# Band gaps of crystals of space group Cm that contain phosphorus

The calculations cover 16 crystals of space group Cm that contain phosphorus. They were run with HSE06@PBE in GPAW. The table collects the resulting band gaps. These calculations use structures that were relaxed with r2SCAN. Mean atomic mass needs no calculation of the crystal. The formula fixes it.

```
crystal         mean atomic mass (u)  band gap (eV)
Ga2InSbAsP                     80.32           0.80
In4AsP3                        78.39           1.02
Al8In2Sb2As3P5                 53.43           1.10
AlGa3P2N2                      40.76           1.18
Al3In3As5P                     69.25           1.40
Al8In2SbAs4P5                  51.09           1.46
AlB3P2N2                       18.67           1.70
Ga3InAsP3                      61.48           1.74
AlGa3As3P                      61.49           1.74
Al5In2As6P                     60.36           1.92
B6P5N                          19.48           2.03
Al5As4P                        46.56           2.10
Al4Ga2AsP5                     39.76           2.15
Al6AsP5                        32.64           2.23
AlInP2                         50.94           2.28
B6PN5                          13.82           2.32
```

The range of the band gap runs from 0.80 eV for Ga2InSbAsP to 2.32 eV for B6PN5. A higher mean atomic mass usually means a smaller band gap in this table. The link is a tendency, not an exact one.

One exception is AlInP2 against AlB3P2N2. AlInP2 has the higher mean atomic mass (50.94 u against 18.67 u). Yet its band gap is larger: 2.28 eV against 1.70 eV. The 3 crystals that contain antimony have a mean band gap of 1.12 eV. The others have a mean of 1.83 eV.